The table below lists the maximum shift of a host atom, density of states near the Fermi level and defect formation energy of 12 hydrogen interstitials. I calculated all values with PBEsol in VASP 6.6.1.

| crystal | crystal structure | defect | max. shift of a host atom (Å) | DOS within 0.4 eV of the Fermi level (states/eV per atom) | defect formation energy (eV) |
|---|---|---|---|---|---|
| Ti3Sb | Pm-3n | H interstitial, cell of 33 atoms | 0.049 | 1.42 | -0.74 |
| TiVO4 | Cmmm | H interstitial, cell of 25 atoms | 0.394 | 0.41 | -0.11 |
| IrO2 | P4_2/mnm | H interstitial, cell of 25 atoms | 0.302 | 0.44 | 0.11 |
| AlTc2 | I4/mmm | H interstitial, cell of 28 atoms | 0.062 | 0.46 | 0.50 |
| TaN | WC type | H interstitial, cell of 37 atoms | 0.064 | 0.07 | 1.01 |
| CuIr | WC type | H interstitial, cell of 37 atoms | 0.062 | 1.05 | 0.22 |
| Al2Ni | P-3m1 | H interstitial, cell of 28 atoms | 0.054 | 0.41 | 0.15 |
| Si5Sn | P3m1 | H interstitial, cell of 37 atoms | 0.622 | 0.19 | 1.34 |
| Pd2Si | P-62m | H interstitial, cell of 28 atoms | 0.201 | 0.15 | 0.56 |
| Ba2LaTaCu2O8 | P4/mmm | H interstitial, cell of 29 atoms | 0.143 | 0.17 | 2.82 |
| Nb2AlCu | Pmmm | H interstitial, cell of 33 atoms | 0.072 | 0.60 | -0.54 |
| KCu4S3 | P4/mmm | H interstitial, cell of 33 atoms | 1.158 | 0.40 | 0.49 |

The H interstitial in Ba2LaTaCu2O8 has the highest defect formation energy here (2.82 eV), while the H interstitial in Ti3Sb sits at the other end with -0.74 eV. I see a general tendency for the defect formation energy to be lower when the density of states near the Fermi level is higher. It is a tendency, not a law.

The H interstitial in CuIr and the H interstitial in TiVO4 break the pattern. With 1.05 states/eV per atom, the H interstitial in CuIr has the higher density of states near the Fermi level (against 0.41 states/eV per atom for the H interstitial in TiVO4), while its defect formation energy of 0.22 eV is higher than the -0.11 eV of the H interstitial in TiVO4. Likewise, the H interstitial in AlTc2 has a higher density of states near the Fermi level than the H interstitial in Al2Ni (0.46 states/eV per atom and 0.41 states/eV per atom), while the defect formation energy of the H interstitial in AlTc2, 0.50 eV, is higher than the 0.15 eV of the H interstitial in Al2Ni. These are neutral defects, with energies counted for atoms exchanged with the pure elements.